What you see in the table are the minimum direct gaps of 10 crystals that contain tin, calculated with PBE+D3(BJ) using Quantum ESPRESSO. We took the structures as relaxed with PBEsol and did not relax them again. Unlike the other columns, the mean atomic mass is fixed by the formula alone.

| crystal | structure | minimum direct gap (eV) | mean atomic mass (u) |
|---|---|---|---|
| CsRbSn2Cl6 | P4/mmm | 0.634 | 66.8 |
| SnC | R3m | 0.887 | 65.4 |
| SnC | P6_3mc | 0.949 | 65.4 |
| K2SnBr6 | Fm-3m | 1.115 | 75.1 |
| Cs2SnBr6 | Fm-3m | 1.332 | 96.0 |
| SiGeSn2O8 | I-4 | 1.692 | 38.8 |
| Ba6SiSnO10 | I-42m | 1.938 | 62.8 |
| SnO2 | P6_222 | 2.057 | 50.2 |
| Mg5SnO6 | Cm | 2.228 | 28.0 |
| SnO2 | C222_1 | 2.247 | 50.2 |

The minimum direct gap spans from 0.634 eV for CsRbSn2Cl6 up to 2.247 eV for SnO2 (C222_1). Roughly speaking, the crystals with the higher mean atomic mass are the ones with the smaller minimum direct gap, though there are exceptions. One pair that breaks the pattern is Cs2SnBr6 and SnC (R3m). The mean atomic mass of Cs2SnBr6 is 96.0 u and that of SnC (R3m) is 65.4 u, yet the minimum direct gap of Cs2SnBr6, 1.332 eV, is larger than the 0.887 eV of SnC (R3m). If we split the table, the 5 crystals that contain oxygen average 2.032 eV in minimum direct gap, and the others average 0.983 eV.